Crystals of space group I-4m2 compared by density, maximum atomic spin moment and mean nearest-neighbour distance

The table below lists the density, maximum atomic spin moment and mean nearest-neighbour distance of 12 crystals of space group I-4m2, as calculated with PBE in VASP.

| crystal | density (g/cm³) | max. spin moment of an atom (μB) | mean nearest-neighbour distance (Å) |
|---|---|---|---|
| MnO | 4.6 | 4.115 | 2.0243 |
| NbMnO4 | 4.7 | 3.641 | 1.9980 |
| TiVCoSi2 | 5.0 | 1.239 | 2.4341 |
| ZrTiCoSi2 | 5.5 | 0.751 | 2.4841 |
| Zn4CuO5 | 5.5 | 0.576 | 1.9962 |
| MgCdNi4O8 | 5.5 | 0.768 | 1.9616 |
| LiHfFeO4 | 6.3 | 3.763 | 2.0393 |
| CeGd2O3 | 7.0 | 6.855 | 2.3204 |
| GdNiRuSi2 | 7.8 | 6.802 | 2.5060 |
| BaFeAuAs2 | 7.8 | 2.851 | 2.7484 |
| ZrMnOsMo | 11.4 | 1.537 | 2.7330 |
| MnFePt2 | 14.4 | 3.567 | 2.6853 |

The table shows a broad tendency for the density to follow the mean nearest-neighbour distance: where the mean nearest-neighbour distance is larger, the density is usually higher too. MnO departs from this trend. Its mean nearest-neighbour distance is larger than that of MgCdNi4O8 (2.0243 Å against 1.9616 Å), yet its density is lower (4.6 g/cm³ against 5.5 g/cm³). BaFeAuAs2 stands at the upper end of the range, with a mean nearest-neighbour distance of 2.7484 Å, and MgCdNi4O8 at the lower end, with 1.9616 Å.